For 6 crystals of space group P4/mmm I have computed the mean nearest-neighbour distances with CHGNet 0.3.0, using the chgnet package. The results are collected in the table below. The mean atomic mass is derived from the formula of each crystal and not from the calculations.

| crystal | mean atomic mass (u) | mean nearest-neighbour distance (Å) |
|---|---|---|
| Ca2Mn2N | 40.81 | 2.404 |
| Sr2LaTaO6 | 59.11 | 2.265 |
| MnGa | 62.33 | 2.634 |
| Ge2TeS | 76.23 | 2.868 |
| Sn2TeS | 99.27 | 3.006 |
| Pb2TeS | 143.51 | 3.091 |

The largest mean nearest-neighbour distance in the table belongs to Pb2TeS and the smallest to Sr2LaTaO6. I find that mean atomic mass and mean nearest-neighbour distance tend to rise together: where the mean atomic mass is higher, the mean nearest-neighbour distance is usually larger as well. A counterexample: Sr2LaTaO6 (mean atomic mass 59.11 u, mean nearest-neighbour distance 2.265 Å) and Ca2Mn2N (mean atomic mass 40.81 u, mean nearest-neighbour distance 2.404 Å). The mean atomic mass of Sr2LaTaO6 is higher, yet its mean nearest-neighbour distance is smaller.